For 13 point defects in crystals that contain niobium, the defect formation energy, maximum shift of a host atom and density of states near the Fermi level were calculated with PBEsol using Quantum ESPRESSO 7.5, and the results are given below.

\begin{tabular}{lrrrrr}
\hline
crystal & crystal structure & defect & defect formation energy (eV) & max. shift of a host atom (Å) & DOS within 0.4 eV of the Fermi level (states/eV per atom) \\
\hline
TaNbS2F4 & P4/mmm & Nb-on-Ta antisite, cell of 32 atoms & -0.21 & 0.0 & 0.456 \\
TaNbC2 & P4/mmm & Ta-on-Nb antisite, cell of 32 atoms & -0.12 & 0.0 & 0.333 \\
TaNbN2 & P-6m2 & Nb-on-Ta antisite, cell of 36 atoms & -0.01 & 0.0 & 0.095 \\
TaNb3N4 & C2 & Nb-on-Ta antisite, cell of 32 atoms & 0.01 & 0.0 & 0.114 \\
TaNb4N5 & P-6m2 & Nb-on-Ta antisite, cell of 40 atoms & 0.01 & 0.0 & 0.117 \\
NbVC & P3m1 & V-on-Nb antisite, cell of 27 atoms & 0.07 & 0.0 & 0.633 \\
TiNb2VN4 & P-3m1 & Nb-on-V antisite, cell of 32 atoms & 0.13 & 0.1 & 0.508 \\
HfNb2CN2 & P-3m1 & Nb-on-Hf antisite, cell of 24 atoms & 1.48 & 0.1 & 0.379 \\
Nb5Te4 & I4/m & C interstitial, cell of 28 atoms & 1.69 & 1.0 & 0.615 \\
NbSi2 & P6\_222 & Si vacancy, cell of 26 atoms & 1.95 & 0.1 & 0.351 \\
NbZn3 & Cu3Au type & Zn vacancy, cell of 31 atoms & 2.47 & 0.0 & 0.442 \\
Ta5NbN6 & P-6 & N vacancy, cell of 35 atoms & 3.67 & 0.1 & 0.194 \\
Ti3NbO8 & Pmm2 & O vacancy (site 5 of 6), cell of 23 atoms & 5.46 & 0.2 & 0.433 \\
\hline
\end{tabular}

Among these crystals, the defect formation energy is highest for the O vacancy in Ti3NbO8 (5.46 eV) and lowest for the Nb-on-Ta antisite in TaNbS2F4 (-0.21 eV). As a tendency, the defect formation energy increases with the maximum shift of a host atom, so crystals with a larger maximum shift of a host atom mostly show a higher defect formation energy. The Nb-on-V antisite in TiNb2VN4 goes against this tendency: its maximum shift of a host atom is larger than that of the Zn vacancy in NbZn3 (0.1 Å against 0.0 Å), yet its defect formation energy is lower (0.13 eV against 2.47 eV). The comparison of the C interstitial in Nb5Te4 and the N vacancy in Ta5NbN6 gives one more exception. For the C interstitial in Nb5Te4, the maximum shift of a host atom is 1.0 Å and the defect formation energy is 1.69 eV, while for the N vacancy in Ta5NbN6 they are 0.1 Å and 3.67 eV, so here the larger maximum shift of a host atom comes with a defect formation energy that is lower. The energies listed are for neutral defects, taking the pure elements as the source and sink of atoms.